## Band gaps of crystals that contain sulfur

Listed here are 11 crystals that contain sulfur together with their band gaps. The calculations used WC as implemented in Elk 10.4.9. The calculations start from structures already relaxed with PBEsol. Unlike the other columns, the mean atomic mass needs no calculation beyond the formula.

| crystal | structure | mean atomic mass (u) | band gap (eV) |
|---|---|---|---|
| MgS | P6_3mc | 28 | 3.30 |
| ZnS | zinc blende | 49 | 2.05 |
| Rb2S | antifluorite | 68 | 2.09 |
| NbAg3S4 | P-43m | 68 | 1.67 |
| Ge3TeSeS | Cm | 76 | 0.29 |
| WS2 | I-42d | 83 | 0.00 |
| ZnHgSeS | P3m1 | 94 | 0.18 |
| Zn2Hg2Te2SeS | P3m1 | 112 | 0.00 |
| HgS | zinc blende | 116 | 0.00 |
| HgS | P6_3mc | 116 | 0.00 |
| Hg4SeS3 | P-43m | 122 | 0.00 |

On the whole, mean atomic mass runs against band gap: where the band gap is larger, the mean atomic mass tends to be lower. The trend does not hold for Rb2S and ZnS. Although the band gap of Rb2S is larger (2.09 eV versus 2.05 eV), its mean atomic mass is higher (68 u versus 49 u). The mean band gap is 0.04 eV among the 5 crystals that contain mercury and 1.57 eV among the others.